**Elastic constant C13, minimum direct gap, Poisson's ratio and mean nearest-neighbour distance of crystals that contain phosphorus**

Calculated elastic constant C13, minimum direct gap, Poisson's ratio and mean nearest-neighbour distance for 7 crystals that contain phosphorus (r2SCAN, VASP).

| crystal | structure | C13 (GPa) | minimum direct gap (eV) | Poisson's ratio | mean nearest-neighbour distance (Å) |
|---|---|---|---|---|---|
| In2SbP | P-4m2 | 41.15 | 0.18 | 0.287 | 2.656 |
| CdSiP2 | I-42d | 67.21 | 1.61 | 0.280 | 2.332 |
| AlP | wurtzite | 43.96 | 2.93 | 0.265 | 2.367 |
| CaCd2P2 | P-3m1 | 32.83 | 1.33 | 0.247 | 2.696 |
| Ga2BAsP2 | I-4m2 | 64.42 | 0.73 | 0.225 | 2.228 |
| CsMg4As2P | P4/mmm | 11.14 | 1.74 | 0.218 | 2.779 |
| SrGa2P2 | P6_3/mmc | 32.61 | 0.84 | 0.190 | 2.570 |

Where the mean nearest-neighbour distance is larger, the elastic constant C13 tends to be lower. The trend fails for In2SbP and SrGa2P2. Although the mean nearest-neighbour distance of In2SbP is larger (2.656 Å, against 2.570 Å), its elastic constant C13 is higher, at 41.15 GPa against 32.61 GPa. CdSiP2 has the highest elastic constant C13, at 67.21 GPa. CsMg4As2P has the lowest, at 11.14 GPa.